## Electronic permittivity and band gap across crystals of two elements

For 12 crystals of two elements, the table gives the electronic permittivity and band gap as calculated with r2SCAN+D3(BJ)-ATM in the unnamed code. The calculations start from structures relaxed with r2SCAN. The mean atomic mass is fixed by the formula and needs no calculation.

```
crystal,structure,electronic relative permittivity,mean atomic mass (u),band gap (eV)
Sc2S3,C2/m,7.2,37.2,1.44
Ga2O3,R-3c,4.0,37.5,3.55
ZrO2,Pca2_1,5.0,41.1,4.40
GeSe2,I-42d,6.5,76.9,1.99
CaF2,Pnma,2.3,26.0,8.73
HfO2,Pbcn,4.4,70.2,5.29
CaCl2,Pnma,3.2,37.0,5.69
ZrO2,P2_1/c,4.9,41.1,4.15
HfO2,Pca2_1,4.7,70.2,4.94
SnO2,Pbcn,4.2,50.2,2.07
Ga2O3,C2/m,3.8,37.5,3.02
SiO2,C222_1,2.2,20.0,6.33
```

- The band gap and the electronic permittivity run in opposite directions, with a larger band gap generally going with a lower electronic permittivity.
- Compared with SnO2, ZrO2 (Pca2_1) has a larger band gap (4.40 eV against 2.07 eV) but a higher electronic permittivity (5.0 against 4.2), contrary to the trend.
- With 7.2, Sc2S3 tops the table in electronic permittivity, and SiO2 comes last with 2.2.